### Calculated surface energy and mean nearest-neighbour distance for films that contain sodium

This entry lists 8 films that contain sodium together with their surface energy and mean nearest-neighbour distance, which I obtained from PET-MAD-S 1.6 calculations in UPET.

\begin{tabular}{lrrrr}
\hline
crystal & crystal structure & film & surface energy (J/m²) & mean nearest-neighbour distance (Å) \\
\hline
NaBi3(0001) & P6\_3/mmc & 8.4 Å & 0.244 & 3.337 \\
Na3Bi(110) & Fm-3m & 16.1 Å & 0.357 & 3.182 \\
Na2HgSn(110) & F-43m & 5.1 Å & 0.338 & 2.983 \\
Na3Ag2Cl5(11-20) & R-3m & 6.1 Å & 0.373 & 2.639 \\
Na2BrF(110) & P4/mmm & 14.0 Å & -0.071 & 2.526 \\
NaSbO3(10-11) & R-3 & 18.0 Å & 1.175 & 2.032 \\
NaCo2AgO4(010) & C2/m & 4.3 Å & 1.779 & 1.951 \\
NaLaTi2O6(100) & I-42m & 5.5 Å & 1.014 & 1.943 \\
\hline
\end{tabular}

The mean nearest-neighbour distance ranges from 1.943 Å for NaLaTi2O6(100) to 3.337 Å for NaBi3(0001). As a rule, a larger mean nearest-neighbour distance goes with a lower surface energy in this table.

An exception I find is Na3Bi(110), whose mean nearest-neighbour distance (3.182 Å) is larger than that of Na2BrF(110) (2.526 Å) while its surface energy (0.357 J/m²) is higher than that of Na2BrF(110) (-0.071 J/m²). NaCo2AgO4(010) and NaLaTi2O6(100) have nearly the same mean nearest-neighbour distance (1.951 Å and 1.943 Å), but clearly different values of surface energy: 1.779 J/m² and 1.014 J/m².